Calculated with optB88-vdW in CP2K 2026.2, the minimum optical phonon frequency, maximum zone-centre phonon frequency without LO shift and density of 11 crystals that contain silver are set out below.

```
crystal             min. optical phonon at Γ (cm⁻¹)  max. phonon at Γ, no LO shift (cm⁻¹)  density (g/cm³)
AlCuAgPt (Pmmm)                                68.8                                 223.9           10.877
Cs2AlAgCl6 (Fm-3m)                             58.5                                 303.1            3.780
Cs2ScAgCl6 (Fm-3m)                             43.4                                 299.9            3.660
Cs2AgBiCl6 (Fm-3m)                            −31.2                                 269.5            4.121
Cs2InAgBr6 (Fm-3m)                             12.1                                 166.0            4.665
Li2AlAg (F-43m)                               169.4                                 386.4            3.884
Sc2AgAu (Heusler)                              61.2                                 202.7            8.339
Cs2InAgCl6 (Fm-3m)                             29.8                                 273.4            3.961
BaAgBi (P6_3/mmc)                              15.2                                 119.0            7.320
Ag3P (ReO3 type)                              −62.6                                 342.3            5.153
LiAgCl2 (R3m)                                  32.6                                 357.9            3.244
```

The values of density span the interval between LiAgCl2, with 3.244 g/cm³, and AlCuAgPt, with 10.877 g/cm³. On the whole, a higher maximum zone-centre phonon frequency without LO shift goes with a lower density.

Compare Ag3P with Cs2InAgCl6: the maximum zone-centre phonon frequency without LO shift is 342.3 cm⁻¹ for Ag3P and 273.4 cm⁻¹ for Cs2InAgCl6, so higher for Ag3P, whereas the density of Ag3P, 5.153 g/cm³, is higher than that of Cs2InAgCl6, 3.961 g/cm³. The comparison of AlCuAgPt with Cs2InAgBr6 gives a further exception. The maximum zone-centre phonon frequency without LO shift is 223.9 cm⁻¹ for AlCuAgPt and 166.0 cm⁻¹ for Cs2InAgBr6, so AlCuAgPt has the higher maximum zone-centre phonon frequency without LO shift, yet its density of 10.877 g/cm³ is higher than the value of 4.665 g/cm³ for Cs2InAgBr6. In the table of phonon frequencies, negative values denote imaginary frequencies, which indicate that the structure is not stable in this form.